## Films with (11-20) faces: electron affinity and mean nearest-neighbour distance

For 15 films with (11-20) faces, the table gives the electron affinity and mean nearest-neighbour distance as calculated with r2SCAN in VASP.

| crystal | crystal structure | film | electron affinity (eV) | mean nearest-neighbour distance (Å) |
|---|---|---|---|---|
| MgS(11-20) | wurtzite | 18.1 Å | 2.634 | 2.4167 |
| MgCdSeS(11-20) | P3m1 | 8.3 Å | 3.663 | 2.4694 |
| InAs(11-20) | wurtzite | 10.7 Å | 4.109 | 2.6255 |
| K4HgP2(11-20) | R-3m | 11.2 Å | 1.812 | 2.8514 |
| Cd2PI(11-20) | P3m1 | 8.7 Å | 3.772 | 2.5786 |
| Al3In2P5(11-20) | R3m | 4.0 Å | 3.593 | 2.3460 |
| AlP(11-20) | NiAs type | 7.2 Å | 5.878 | 2.4453 |
| MgZnO2(11-20) | R3m | 9.7 Å | 3.284 | 1.9233 |
| Al4PN3(11-20) | P3m1 | 4.9 Å | 3.376 | 1.8875 |
| In3AsPN(11-20) | P3m1 | 6.0 Å | 4.449 | 2.3451 |
| Al2InPN2(11-20) | P3m1 | 6.9 Å | 4.315 | 1.9626 |
| In3AsP2(11-20) | P3m1 | 8.4 Å | 3.892 | 2.5459 |
| AlInAs2(11-20) | P3m1 | 10.4 Å | 3.857 | 2.4879 |
| In4CdP4Se(11-20) | R3m | 8.4 Å | 3.973 | 2.5243 |
| ScAlN2(11-20) | P3m1 | 8.3 Å | 1.852 | 1.9014 |

Sorting by the electron affinity does not give any clear pattern in the mean nearest-neighbour distance. In the table, AlP(11-20) has the largest electron affinity, at 5.878 eV, and K4HgP2(11-20) has the smallest electron affinity, at 1.812 eV.